# Results for point defects in crystals that contain aluminium: substitution energy and density of states near the Fermi level

The table lists substitution energy and density of states near the Fermi level for 16 point defects in crystals that contain aluminium. We compute all values with r2SCAN in GPAW 26.7.0.

```
crystal      crystal structure                      defect  substitution energy (eV)  DOS within 0.4 eV of the Fermi level (states/eV per atom)
Nb4Al2CN                 P-3m1  Bi-doped, cell of 32 atoms                      5.72                                                       0.40
Al5Co2                P6_3/mmc  Hg-doped, cell of 28 atoms                      2.52                                                       0.33
Al                      I4/mmm  Pb-doped, cell of 36 atoms                      1.78                                                       0.39
Nb3AlCN3                  Pmm2   P-doped, cell of 32 atoms                      1.52                                                       0.33
TiAl6Mo                 P4/mmm  Hg-doped, cell of 32 atoms                      1.35                                                       0.31
TiAl6W                    C2/m  In-doped, cell of 24 atoms                      1.14                                                       0.25
TiTaAl6                   Cmmm  Sn-doped, cell of 32 atoms                      1.10                                                       0.27
Li8AlGa3Rh4              P-43m  Cd-doped, cell of 32 atoms                      1.04                                                       0.31
TiAlCu2                Heusler  Nb-doped, cell of 32 atoms                      0.90                                                       0.44
LuAl2              cubic Laves  Ca-doped, cell of 24 atoms                      0.78                                                       0.45
V2AlC                 P6_3/mmc  Ga-doped, cell of 32 atoms                      0.05                                                       0.53
YAl2               cubic Laves  Si-doped, cell of 24 atoms                      0.04                                                       0.42
AlIn                    P4/mmm  Zn-doped, cell of 32 atoms                      0.03                                                       0.41
MnAl12                    Im-3  Co-doped, cell of 52 atoms                     -0.01                                                       0.28
YAl3                  P6_3/mmc  Si-doped, cell of 24 atoms                     -0.04                                                       0.26
Ba5Al5Pb                 P-6m2  Sr-doped, cell of 33 atoms                     -0.04                                                       0.37
```

In this table the substitution energy and the density of states near the Fermi level show no clear relation. Ga-doped V2AlC has the highest density of states near the Fermi level in the table, at 0.53 states/eV per atom, and In-doped TiAl6W the lowest, at 0.25 states/eV per atom. We treat the defects as neutral and take their energies for atoms exchanged with the pure elements.